The table lists the substitution energy and change in volume per atom of 8 rhenium-doped crystals, calculated with SevenNet-0 in SevenNet 0.13.0.

```
crystal     crystal structure                      defect  substitution energy (eV)  change in volume (%)
IrO2                 P4_2/mnm  Re-doped, cell of 24 atoms                    -2.069                 0.516
Ir3W                 P6_3/mmc  Re-doped, cell of 24 atoms                     0.801                -0.097
WN                    WC type  Re-doped, cell of 36 atoms                     0.993                 0.161
AlRu                CsCl type  Re-doped, cell of 32 atoms                     1.099                 0.295
Cu2ZnSnSe4                I-4  Re-doped, cell of 40 atoms                     1.599                -1.269
GaP               zinc blende  Re-doped, cell of 32 atoms                     1.823                -0.321
ZnS                    P6_3mc  Re-doped, cell of 48 atoms                     3.498                 0.171
MgO                 rock salt  Re-doped, cell of 54 atoms                     7.713                 0.851
```

Among these crystals, the change in volume per atom was largest for Re-doped MgO, with 0.851 %, and smallest for Re-doped Cu2ZnSnSe4, with -1.269 %. The substitution energy and the change in volume per atom did not follow each other in any evident way.